# The volume per atom, lattice parameter c and formation energy of crystals of space group R32 that contain fluorine

Here we have 9 crystals of space group R32 that contain fluorine. For each one the table gives the volume per atom, lattice parameter c and formation energy. These are calculated values, from SevenNet-l3i5 runs in SevenNet 0.13.0.

| crystal | volume per atom (Å³) | c (Å) | formation energy (eV/atom) |
|---|---|---|---|
| NaBe2BO3F2 | 11.008 | 17.5207 | -2.80 |
| KBe2BO3F2 | 12.434 | 19.5290 | -2.87 |
| RbBe2BO3F2 | 13.182 | 20.5509 | -2.87 |
| CsBe2BO3F2 | 14.164 | 21.9074 | -2.87 |
| KMg2BO3F2 | 17.353 | 22.2119 | -2.79 |
| RbZn2BO3F2 | 17.911 | 22.4563 | -2.20 |
| RbMg2BO3F2 | 18.074 | 22.9385 | -2.81 |
| RbHg2BO3F2 | 21.392 | 24.0727 | -1.55 |
| RbCd2BO3F2 | 21.564 | 24.1096 | -1.98 |

- A similar formation energy does not mean a similar volume per atom. NaBe2BO3F2 and RbMg2BO3F2 show this. The formation energy is -2.80 eV/atom against -2.81 eV/atom, but the volume per atom is 11.008 Å³ against 18.074 Å³.
- There is a trend here. As the formation energy goes up, the volume per atom tends to go up too. Expect some exceptions.
- Here is a case that breaks the rule. NaBe2BO3F2 has a formation energy of -2.80 eV/atom, CsBe2BO3F2 one of -2.87 eV/atom. So the formation energy is higher for NaBe2BO3F2. Its volume per atom is 11.008 Å³, though, and that is smaller than 14.164 Å³ for CsBe2BO3F2.